Crystals that contain indium: transverse speed of sound and bulk modulus

The transverse speed of sound and bulk modulus of 14 crystals that contain indium follow. They were calculated with UPET 0.3.1, using PET-MAD-S 1.6. The mean atomic mass is taken directly from the formula.

| crystal | transverse speed of sound (km/s) | bulk modulus (GPa) | mean atomic mass (u) |
|---|---|---|---|
| GaIn2Sb2N (P3m1) | 1.9 | 57 | 92.81 |
| In3AsP2 (Pmn2_1) | 2.4 | 62 | 80.22 |
| MgIn2O4 (spinel) | 3.3 | 150 | 45.42 |
| AlIn3SbAsP2 (Ima2) | 2.4 | 59 | 78.76 |
| YScIn2N4 (P3m1) | 2.7 | 115 | 52.44 |
| Ga2In2SbAs3 (Pmm2) | 2.3 | 54 | 89.45 |
| Al2InB3N6 (Cm) | 5.1 | 204 | 23.77 |
| InCuAu (Imma) | 1.3 | 88 | 125.11 |
| InBN2 (P-4m2) | 4.0 | 221 | 38.41 |
| ScInN2 (P-3m1) | 4.4 | 195 | 46.95 |
| AlGaIn2P4 (Pm) | 3.1 | 72 | 56.28 |
| ZrInN2 (P4/mmm) | 3.8 | 207 | 58.51 |
| In4SeS3 (Pm-3m) | 2.0 | 56 | 79.30 |
| GaIn2Sb2As (C2/m) | 1.8 | 55 | 102.97 |

There is a negative tendency. Where the mean atomic mass is higher, the transverse speed of sound is mostly lower. An exception: ZrInN2 has a higher mean atomic mass than YScIn2N4 (58.51 u against 52.44 u). Its transverse speed of sound is higher all the same (3.8 km/s against 2.7 km/s). For the 6 crystals that contain nitrogen, the transverse speed of sound averages 3.6 km/s. The remaining crystals average 2.3 km/s. The transverse speed of sound is highest for Al2InB3N6, 5.1 km/s, and lowest for InCuAu, 1.3 km/s.